Here we report the Poisson's ratio and transverse speed of sound for 12 crystals of space group P3m1, all calculated with PBEsol using SIESTA.

| crystal | Poisson's ratio | transverse speed of sound (km/s) |
|---|---|---|
| MgZnSe2 | 0.3607 | 2.03 |
| Ga2SbP | 0.2570 | 2.70 |
| Cd8Te4SeS3 | 0.3932 | 1.47 |
| CdHgSeS | 0.3981 | 1.40 |
| Cd8Te4Se3S | 0.3830 | 1.49 |
| AlGaSbAs | 0.2633 | 2.70 |
| Hg4SeS3 | 0.3892 | 1.49 |
| CdHgS2 | 0.3949 | 1.50 |
| ZnCd3Te2Se2 | 0.3749 | 1.52 |
| In2SbP | 0.3040 | 2.10 |
| Al2SbP | 0.2753 | 3.15 |
| Si2Sn | 0.2434 | 3.27 |

The data show a tendency for the transverse speed of sound to fall as the Poisson's ratio rises, so crystals with a higher Poisson's ratio mostly show a lower transverse speed of sound. CdHgS2 and Cd8Te4Se3S run against this tendency: CdHgS2 has the higher Poisson's ratio (0.3949 against 0.3830), yet its transverse speed of sound is higher (1.50 km/s against 1.49 km/s). The series Al2SbP 0.2753, Ga2SbP 0.2570, In2SbP 0.3040, in which one element descends its group, shows no consistent rise or fall in the Poisson's ratio. Si2Sn shows the lowest Poisson's ratio (0.2434), while CdHgSeS shows the highest (0.3981). Averaged over the 5 crystals that contain sulfur, the Poisson's ratio comes to 0.3917. The other crystals give a mean of 0.2969. Calculations of this kind cannot tell whether every crystal here can be made. Some of them exist only on paper.